### Computed density of states near the Fermi level, surface energy and mean nearest-neighbour distance of films with (100) faces

Here you find 9 films with (100) faces. For each of them, the density of states near the Fermi level, surface energy and mean nearest-neighbour distance were calculated with PBE in VASP, and the table shows the results.

| crystal | crystal structure | film | DOS within 0.2 eV of the Fermi level (states/eV per atom) | surface energy (J/m²) | mean nearest-neighbour distance (Å) |
|---|---|---|---|---|---|
| TaRuN(100) | P4/nmm | 7.6 Å | 0.51 | 2.49 | 2.13 |
| ZrTa5C6(100) | C2/m | 14.4 Å | 0.39 | 3.44 | 2.20 |
| CoMo2S4(100) | C2/m | 11.3 Å | 0.61 | 2.27 | 2.28 |
| TiNiSi(100) | P4/nmm | 7.2 Å | 1.07 | 2.39 | 2.40 |
| WP(100) | Pnma | 14.2 Å | 0.49 | 2.24 | 2.46 |
| VNi4Mo(100) | C2/m | 8.4 Å | 1.00 | 2.26 | 2.50 |
| SrCu2Sb2(100) | P4/nmm | 9.2 Å | 0.41 | 0.58 | 2.76 |
| ScAg2(100) | I4/mmm | 3.6 Å | 1.12 | 1.31 | 2.82 |
| Ba4BiSb(100) | I4mm | 10.7 Å | 0.66 | 0.32 | 3.55 |

The surface energy ranges from 0.32 J/m² for Ba4BiSb(100) to 3.44 J/m² for ZrTa5C6(100). Crystals with a higher surface energy tend to have a smaller mean nearest-neighbour distance. Not every pair fits. Take ZrTa5C6(100) (surface energy 3.44 J/m², mean nearest-neighbour distance 2.20 Å) and TaRuN(100) (surface energy 2.49 J/m², mean nearest-neighbour distance 2.13 Å): ZrTa5C6(100) has the higher surface energy, yet its mean nearest-neighbour distance is larger.